### Calculated values: effective hole mass, effective electron mass and lattice parameter a of crystals of space group P3m1 that contain sulfur

The following table gives calculated effective hole mass, effective electron mass and lattice parameter a for 8 crystals of space group P3m1 that contain sulfur. The calculations used PBE+D3(BJ) as implemented in GPAW 26.7.0.

\begin{tabular}{lrrr}
\hline
crystal & hole mass (mₑ) & electron mass (mₑ) & a (Å) \\
\hline
Al8Te4Se3S & 0.349 & 0.548 & 3.88 \\
Ga8Te2Se5S & 0.275 & 0.111 & 3.84 \\
Ga8Te2Se3S3 & 0.260 & 0.124 & 3.80 \\
Ga6In2Se5S3 & 0.265 & 0.134 & 3.77 \\
HfSeS & 0.290 & 0.499 & 3.66 \\
ZrHfSnS6 & 0.697 & 0.545 & 3.63 \\
Mo2TeSe2S & 1.004 & 0.573 & 3.29 \\
W2Mo2Se7S & 1.071 & 0.657 & 3.26 \\
\hline
\end{tabular}

Crystals with a larger lattice parameter a generally have a smaller effective hole mass. Al8Te4Se3S has a larger lattice parameter a than Ga6In2Se5S3 (3.88 Å against 3.77 Å), yet its effective hole mass is larger, at 0.349 mₑ against 0.265 mₑ.

The results say nothing about whether all of these crystals can be produced, and some are purely hypothetical.